Computed transverse speed of sound, elastic constant C44 and elastic constant C13 of crystals of four elements

For each of 17 crystals of four elements, the transverse speed of sound, elastic constant C44 and elastic constant C13 were calculated with LDA in Quantum ESPRESSO 7.5 and entered in the table below.

```
crystal,structure,transverse speed of sound (km/s),C44 (GPa),C13 (GPa)
MgCd2Te2Se,P3m1,1.68,13,31.38
ZnCd2Te2Se,P3m1,1.65,15,36.55
GaInCdTe4,I-4,1.75,25,26.91
ZnCd2HgS4,P-4m2,1.91,30,64.68
Be3CdSe3S,R3m,2.87,34,48.36
AlGaHgS4,I-4,2.27,36,38.16
Cu2HgSiSe4,I-42m,2.02,37,66.16
ZnAlGaSe4,I-4,2.37,39,37.47
Cu2HgSiS4,I-42m,2.42,42,79.76
BaScO2F,P4/mmm,3.88,67,64.15
AlB3As2P2,R3m,4.95,78,49.40
BaGaO2F,P4/mmm,3.58,89,88.31
Y2Al3GaN6,P3m1,4.51,108,100.71
YScAlN3,P3m1,5.04,133,107.40
Al3GaIn2N6,P3m1,4.77,135,94.70
Sc2Al3GaN6,P3m1,5.86,144,96.62
CrWMo2N4,P-3m1,4.72,243,236.91
```

Sorting the table by elastic constant C44 shows the transverse speed of sound increasing for the most part. CrWMo2N4 and YScAlN3 do not fit the pattern. With 243 GPa, CrWMo2N4 has a higher elastic constant C44 than YScAlN3 with 133 GPa, yet the transverse speed of sound of CrWMo2N4 (4.72 km/s) is lower than that of YScAlN3 (5.04 km/s). The transverse speed of sound ranges from 1.65 km/s for ZnCd2Te2Se to 5.86 km/s for Sc2Al3GaN6. Averaged over the 5 crystals that contain nitrogen, the transverse speed of sound is 4.98 km/s, against 2.61 km/s for the others.